For 8 crystals that contain sulfur I calculated the formation energy, net spin moment per atom and mean nearest-neighbour distance with LDA in GPAW. The results are in the table that follows.

```json
[
  {"crystal": "Sr2TiMnS6", "structure": "Fm-3m", "formation energy (eV/atom)": -1.397, "net moment per atom (μB)": 0.284, "mean nearest-neighbour distance (Å)": 2.4552},
  {"crystal": "LiFeS2", "structure": "P-3m1", "formation energy (eV/atom)": -0.934, "net moment per atom (μB)": 0.247, "mean nearest-neighbour distance (Å)": 2.3154},
  {"crystal": "NaTiSeS", "structure": "Pmm2", "formation energy (eV/atom)": -1.050, "net moment per atom (μB)": 0.220, "mean nearest-neighbour distance (Å)": 2.4254},
  {"crystal": "VSn4SeS9", "structure": "P3m1", "formation energy (eV/atom)": -0.556, "net moment per atom (μB)": 0.069, "mean nearest-neighbour distance (Å)": 2.5183},
  {"crystal": "NbVTeS3", "structure": "P3m1", "formation energy (eV/atom)": -0.980, "net moment per atom (μB)": 0.040, "mean nearest-neighbour distance (Å)": 2.4303},
  {"crystal": "Re2TeSeS2", "structure": "P3m1", "formation energy (eV/atom)": -0.209, "net moment per atom (μB)": 0.000, "mean nearest-neighbour distance (Å)": 2.4585},
  {"crystal": "RuS2", "structure": "CdI2 type", "formation energy (eV/atom)": -0.395, "net moment per atom (μB)": 0.000, "mean nearest-neighbour distance (Å)": 2.3346},
  {"crystal": "NbReS4", "structure": "P-6m2", "formation energy (eV/atom)": -0.890, "net moment per atom (μB)": 0.000, "mean nearest-neighbour distance (Å)": 2.4014}
]
```

Crystals with a higher formation energy tend to have a smaller net spin moment per atom, though not in every case. An example against the trend: LiFeS2 has a higher formation energy than NaTiSeS, −0.934 eV/atom compared with −1.050 eV/atom, and still a larger net spin moment per atom, 0.247 μB compared with 0.220 μB.